Below are 8 crystals that contain selenium with their band gap, effective hole mass and effective electron mass. The values come from revPBE calculations run in GPAW. Relaxation of the structures was done earlier, using PBEsol. Unlike the other columns, the mean atomic mass needs no calculation. The formula fixes it.

\begin{tabular}{lrrrrr}
\hline
crystal & structure & band gap (eV) & mean atomic mass (u) & hole mass (mₑ) & electron mass (mₑ) \\
\hline
Zn3Cd3Te5Se & Cm & 0.5 & 104.20 & 0.181 & 0.084 \\
Cd6TeSe4S & Cm & 0.6 & 95.83 & 0.249 & 0.081 \\
Mg3Te2Se & P-3m1 & 0.6 & 67.85 & 0.337 & 0.240 \\
CsRb3Se6 & Cm & 0.8 & 86.31 & 1.627 & 0.498 \\
Mg2Cd4Te5Se & Pmm2 & 1.3 & 101.27 & 0.271 & 0.119 \\
Mg3Cd3Te5Se & Cm & 1.3 & 93.93 & 0.283 & 0.131 \\
NaHfCu3Se4 & P-43m & 1.4 & 78.67 & 0.702 & 0.291 \\
MgZn2Se3 & P3m1 & 1.7 & 65.33 & 0.370 & 0.136 \\
\hline
\end{tabular}

There is a broad trend in the table. A larger effective hole mass tends to go with a larger effective electron mass, though not in every case. Compare Cd6TeSe4S with Zn3Cd3Te5Se. With 0.249 mₑ against 0.181 mₑ, Cd6TeSe4S has the larger effective hole mass. Its effective electron mass, however, is smaller, at 0.081 mₑ against 0.084 mₑ.

Splitting the table helps here. The 4 crystals that contain cadmium have a mean effective electron mass of 0.104 mₑ, the others one of 0.291 mₑ. CsRb3Se6 has the largest effective electron mass in the table, 0.498 mₑ. The smallest effective electron mass belongs to Cd6TeSe4S, at 0.081 mₑ.

These results say nothing about whether each crystal can actually be made. Some are known only from calculations.